## Computed density and formation energy of selected crystals that contain platinum

The following table summarises the density and formation energy of 7 crystals that contain platinum, each calculated with SevenNet-l3i5 as implemented in SevenNet.

| crystal | structure | density (g/cm³) | formation energy (eV/atom) |
|---|---|---|---|
| Cs2AuPtF6 | Fm-3m | 6.62 | -1.775 |
| SmGa3Pt | I-4m2 | 9.67 | -0.721 |
| Ni3PtSiSn | P3m1 | 10.46 | -0.340 |
| PtGe | P2_13 | 13.49 | -0.347 |
| Fe2Ni3Pt3 | P4mm | 13.56 | -0.134 |
| MnCoNi3Pt3 | P4mm | 13.64 | -0.070 |
| NiPtW2 | Pmmm | 17.59 | -0.094 |

In most cases, a higher density goes together with a higher formation energy. PtGe is an exception to this trend: its density is higher than that of Ni3PtSiSn (13.49 g/cm³ against 10.46 g/cm³), yet its formation energy is lower (-0.347 eV/atom against -0.340 eV/atom). The highest formation energy in the table belongs to MnCoNi3Pt3, with -0.070 eV/atom, and the lowest formation energy to Cs2AuPtF6, with -1.775 eV/atom.

The calculations do not establish that every crystal listed can be made, and some of them exist only on paper.